The table below lists 15 point defects in crystals that contain niobium. For each crystal it gives the density of states near the Fermi level and defect formation energy. All values were calculated with PBEsol in GPAW 26.7.0.

```
crystal   crystal structure                                                     defect  DOS within 0.4 eV of the Fermi level (states/eV per atom)  defect formation energy (eV)
NbWMo                  P3m1                         Nb-on-W antisite, cell of 27 atoms                                                      0.518                         -0.05
TiTaNbC3               I4mm                               Ti vacancy, cell of 29 atoms                                                      0.277                          6.30
TaNbN                  P3m1                               Ta vacancy, cell of 26 atoms                                                      0.455                          2.84
NbWMoSi6               Fmm2                           O interstitial, cell of 28 atoms                                                      0.242                          0.31
TaNbW5Mo                R3m                         W-on-Ta antisite, cell of 32 atoms                                                      0.432                          0.17
TiNb2Al9               C2/m                           C interstitial, cell of 37 atoms                                                      0.233                          0.88
NbAl6W                 C2/m  Al vacancy (next to 8 Al, 2 Nb and 2 W), cell of 23 atoms                                                      0.206                          0.94
NbAl10Mo                R-3                               Mo vacancy, cell of 47 atoms                                                      0.274                          2.98
NbWS4                     –  S vacancy (next to 2 Nb and 1 W), sheet, cell of 35 atoms                                                      0.458                          2.94
NbTe2                  C2/m                 Te vacancy (site 3 of 3), cell of 26 atoms                                                      0.533                          2.33
NbZn3            Cu3Au type                               Nb vacancy, cell of 31 atoms                                                      0.412                          1.56
Zr3NbC4                R-3m                           C interstitial, cell of 33 atoms                                                      0.261                          3.68
TaNb3N4                  C2                               Ta vacancy, cell of 31 atoms                                                      0.224                          3.79
TaNbC2                P-6m2                        Nb-on-Ta antisite, cell of 32 atoms                                                      0.391                         -0.01
TaNbCo6               P-6m2                 Co vacancy (site 2 of 2), cell of 23 atoms                                                      1.125                          2.12
```

The density of states near the Fermi level does not rise or fall in any clear way with the defect formation energy. For these crystals, the two seem unrelated. Now split the table into two groups. 3 crystals contain aluminium. Their mean density of states near the Fermi level is 0.238 states/eV per atom. The remaining crystals have a mean density of states near the Fermi level of 0.444 states/eV per atom. Which crystal has the highest density of states near the Fermi level? The answer is the Co vacancy in TaNbCo6, with 1.125 states/eV per atom. The lowest density of states near the Fermi level is found for the Al vacancy in NbAl6W, with 0.206 states/eV per atom.

The defects are neutral. Their energies refer to exchanging atoms with the pure elements.